# Crystals of space group P4/mmm: density, mean nearest-neighbour distance and minimum direct gap

Listed are 13 crystals of space group P4/mmm with their density, mean nearest-neighbour distance and minimum direct gap, all computed at the PBE level in Quantum ESPRESSO.

| crystal | density (g/cm³) | mean nearest-neighbour distance (Å) | minimum direct gap (eV) |
|---|---|---|---|
| BaHf2PbO6 | 9.0 | 2.2619 | 3.46 |
| LuYGa2O6 | 7.5 | 2.0644 | 3.08 |
| BaZr2PbO6 | 6.9 | 2.2734 | 3.37 |
| SrZr2PbO6 | 6.5 | 2.2572 | 3.06 |
| SrSc2HfO6 | 5.9 | 2.1408 | 1.78 |
| BaCdF4 | 5.3 | 2.4876 | 3.92 |
| KLaZr2O6 | 5.3 | 2.2380 | 3.28 |
| Rb2Zr2O5 | 4.7 | 2.2534 | 2.00 |
| SrCaO2 | 4.2 | 2.5138 | 3.37 |
| Ca2NbAlO6 | 4.2 | 2.0542 | 1.77 |
| Rb2CaZnF6 | 3.9 | 2.2898 | 5.54 |
| Cs3Rb2Cl5 | 3.5 | 3.5540 | 4.92 |
| K2BrCl | 2.3 | 3.2750 | 4.62 |

Of these crystals, Cs3Rb2Cl5 has the largest mean nearest-neighbour distance, at 3.5540 Å, and Ca2NbAlO6 the smallest mean nearest-neighbour distance, at 2.0542 Å. Crystals with a larger minimum direct gap mostly have a larger mean nearest-neighbour distance.

Against this, LuYGa2O6 has a larger minimum direct gap than Rb2Zr2O5 (3.08 eV against 2.00 eV) but a smaller mean nearest-neighbour distance (2.0644 Å against 2.2534 Å). KLaZr2O6 is also an exception: its minimum direct gap is larger than that of SrZr2PbO6 (3.28 eV against 3.06 eV), yet its mean nearest-neighbour distance, 2.2380 Å, is smaller than the 2.2572 Å of SrZr2PbO6.